## Calculated formation energy, Poisson's ratio and mean nearest-neighbour distance for crystals of space group Pm-3m that contain selenium

For 11 crystals of space group Pm-3m that contain selenium, the formation energy, Poisson's ratio and mean nearest-neighbour distance given below were obtained from PBEsol calculations performed in Quantum ESPRESSO.

| crystal | formation energy (eV/atom) | Poisson's ratio | mean nearest-neighbour distance (Å) |
|---|---|---|---|
| Sc3PbSe4 | -1.224 | 0.294 | 2.80 |
| BaPb3Se4 | -0.887 | 0.283 | 3.11 |
| Ba3GeSe4 | -1.454 | 0.282 | 3.19 |
| Sn3PbSe4 | -0.459 | 0.273 | 2.99 |
| MgPb3Se4 | -0.643 | 0.264 | 2.99 |
| Ba4Se3O | -1.992 | 0.260 | 3.19 |
| La4P3Se | -1.727 | 0.258 | 2.99 |
| Sr3GeSe4 | -1.541 | 0.254 | 3.04 |
| Ca3GeSe4 | -1.563 | 0.242 | 2.90 |
| Ca4TeSe3 | -1.914 | 0.231 | 2.99 |
| Ca4Se3O | -2.043 | 0.223 | 2.84 |

- In most cases, the Poisson's ratio is higher where the formation energy is higher.
- Sn3PbSe4 and Sc3PbSe4 run counter to this trend. The formation energy is -0.459 eV/atom for Sn3PbSe4 and -1.224 eV/atom for Sc3PbSe4, whereas the Poisson's ratio is 0.273 and 0.294, so that the Poisson's ratio of Sn3PbSe4 is lower despite its higher formation energy.
- The mean Poisson's ratio is 0.232 among the 3 crystals that contain calcium and 0.271 among the remainder.